The table lists the band gaps of 16 crystals that contain lead, calculated with r2SCAN in VASP. All crystal structures used here come from an earlier relaxation with PBE+D3(BJ). Unlike the other columns, the mean atomic mass follows directly from the formula.

| crystal | structure | mean atomic mass (u) | band gap (eV) |
|---|---|---|---|
| PbO | Pbcm | 112 | 2.40 |
| PbO | Pmn2_1 | 112 | 2.09 |
| SnPb3O4 | Pm | 101 | 1.84 |
| ZrPbS2F2 | P4mm | 67 | 1.75 |
| Nb2PbBi2O9 | I4/mmm | 68 | 1.66 |
| CdPbO2 | P2_1/m | 88 | 1.15 |
| SnPbO2 | P4/nmm | 89 | 0.94 |
| SnPbP2 | P3m1 | 97 | 0.65 |
| SnPbP2 | R3m | 97 | 0.65 |
| PbBi4Te7 | P-3m1 | 161 | 0.55 |
| SnPbAs2 | R3m | 119 | 0.37 |
| GePbP2 | P3m1 | 85 | 0.26 |
| PdPbBi | I4mm | 174 | 0.00 |
| HgPbSe2 | P-6m2 | 141 | 0.00 |
| Ge3PbC4 | P3m1 | 59 | 0.00 |
| PbSO | P4/nmm | 85 | 0.00 |

Mean band gap: 1.44 eV for the 7 crystals that contain oxygen, 0.47 eV for the others. Here the band gap does not follow the mean atomic mass in any obvious way.